Calculated Young's modulus, transverse speed of sound and minimum optical phonon frequency of crystals that contain arsenic

The following table collects Young's modulus, transverse speed of sound and minimum optical phonon frequency for 10 crystals that contain arsenic. These are calculated values, obtained with PET-MAD-S 1.6 using UPET 0.3.1.

```
crystal         structure  Young's modulus (GPa)  transverse speed of sound (km/s)  min. optical phonon at Γ (cm⁻¹)
Ga2AsCl            Pmn2_1                     34                               1.8                               46
CdPbAs2             P-4m2                     50                               1.7                               37
In2AsP              I-42d                     70                               2.3                               60
Al3Sb2As            I-4m2                     80                               2.8                               66
Al4Sb2AsP            P3m1                     85                               3.0                               47
Al5Ga2InSb2As6         Pm                     87                               2.8                               41
CaCuAs             I4_1md                     90                               2.7                               88
AlGa3InAs5           Imm2                     93                               2.7                               52
Al5As2P3             Imm2                    111                               3.9                               83
AlB4As2P3             R3m                    237                               5.2                               89
```

Among the crystals in the table, AlB4As2P3 has the highest minimum optical phonon frequency (89 cm⁻¹), and CdPbAs2 has the lowest minimum optical phonon frequency (37 cm⁻¹). Crystals with a higher Young's modulus tend to have a higher minimum optical phonon frequency as well. An exception is Al5Ga2InSb2As6. Its Young's modulus (87 GPa) is higher than that of In2AsP (70 GPa), while its minimum optical phonon frequency (41 cm⁻¹) is lower than that of In2AsP (60 cm⁻¹). Likewise, AlGa3InAs5 has a higher Young's modulus than Al3Sb2As (93 GPa and 80 GPa), and still its minimum optical phonon frequency is lower, at 52 cm⁻¹ for AlGa3InAs5 and 66 cm⁻¹ for Al3Sb2As. If we take the 3 crystals that contain gallium, their mean minimum optical phonon frequency is 46 cm⁻¹. For the remaining crystals it is 67 cm⁻¹. Not every crystal in this list has necessarily been made, and calculations like these cannot show whether it can be. Some exist only on paper.